Each row below is one of 16 films with (111) faces, with its electron affinity, minimum direct gap and ionisation energy as calculated by VASP 6.6.1 using r2SCAN. Before these calculations, the crystal structures had been relaxed with PBEsol.

| crystal | crystal structure | film | electron affinity (eV) | minimum direct gap (eV) | ionisation energy (eV) |
|---|---|---|---|---|---|
| CaF2(111) | fluorite | 6.2 Å | 0.9 | 7.72 | 8.5 |
| SrF2(111) | – | 10 Å, F at the surface | 0.9 | 7.36 | 8.2 |
| Sr3Cl2F4(111) | – | 10 Å, Cl at the surface | 3.0 | 5.97 | 9.0 |
| CaCl2(111) | – | 8 Å, Cl at the surface | 1.8 | 5.92 | 7.7 |
| CaBrCl(111) | – | 8 Å, Br at the surface | 2.3 | 5.57 | 7.8 |
| Sr3H2F4(111) | – | 10 Å, H at the surface | 0.9 | 5.25 | 5.9 |
| CaICl(111) | – | 8 Å, I at the surface | 2.7 | 4.96 | 7.4 |
| C(111) | diamond | 10.3 Å, H-capped | 0.4 | 3.20 | 3.6 |
| Ca2OsH6(111) | Fm-3m | 16.5 Å | 0.8 | 3.10 | 3.9 |
| Cs2GeCl6(111) | Fm-3m | 17.7 Å | 4.2 | 2.70 | 6.9 |
| Si(111) | diamond | 6.3 Å, H-capped | 3.4 | 2.37 | 5.1 |
| Na2O(111) | antifluorite | 19.2 Å | 1.1 | 2.10 | 3.2 |
| Cs2SnI6(111) | Fm-3m | 6.7 Å | 5.1 | 0.89 | 5.9 |
| Ag8SeO3(111) | – | 11 Å, Se at the surface | 4.4 | 0.88 | 5.2 |
| Cu2O(111) | Pn-3m | 9.8 Å | 4.1 | 0.74 | 4.9 |
| Ag2O(111) | – | 11 Å, O at the surface | 4.5 | 0.61 | 5.1 |

Among the crystals in the table, Sr3Cl2F4(111) has the highest ionisation energy at 9.0 eV, and Na2O(111) has the lowest at 3.2 eV. Looking at ionisation energy and minimum direct gap side by side, most crystals with a higher ionisation energy also show a larger minimum direct gap.

The trend does not hold for Cs2SnI6(111) and C(111). Cs2SnI6(111) has a higher ionisation energy than C(111) (5.9 eV and 3.6 eV). Its minimum direct gap of 0.89 eV is still smaller than the 3.20 eV of C(111). Ag8SeO3(111) and Ca2OsH6(111) form another exception. The ionisation energy of Ag8SeO3(111) is 5.2 eV and that of Ca2OsH6(111) is 3.9 eV, so Ag8SeO3(111) has the higher ionisation energy of the two. Its minimum direct gap, however, is smaller: 0.88 eV for Ag8SeO3(111) against 3.10 eV for Ca2OsH6(111). Grouping the rows helps here: the crystals that contain chlorine, 5 in all, have a mean ionisation energy of 7.8 eV, and the others have a mean of 5.4 eV.